Below are work function, surface energy and band gap of 9 films with (11-20) faces. All values come from r2SCAN calculations run in VASP.

| crystal | crystal structure | film | work function (eV) | surface energy (J/m²) | band gap (eV) |
|---|---|---|---|---|---|
| HfB2(11-20) | P6/mmm | 10.9 Å | 4.47 | 3.81 | 0.00 |
| HfTaC2(11-20) | R-3m | 6.4 Å | 3.69 | 3.66 | 0.00 |
| TiAlN2(11-20) | R-3m | 8.7 Å | 3.83 | 3.12 | 0.00 |
| Ta2AlC(11-20) | P6_3/mmc | 4.6 Å | 3.86 | 2.82 | 0.00 |
| Ti2TaW3(11-20) | P3m1 | 6.7 Å | 4.76 | 2.80 | 0.00 |
| Sc3S2(11-20) | R-3m | 7.1 Å | 3.06 | 1.23 | 0.00 |
| NaMoO2(11-20) | R-3m | 8.5 Å | 2.31 | 1.22 | 0.00 |
| ScTe(11-20) | NiAs type | 6.1 Å | 3.32 | 0.79 | 0.00 |
| NiS(11-20) | R3m | 14.1 Å | 5.44 | 0.66 | 0.00 |

No clear link between the surface energy and the work function is visible here.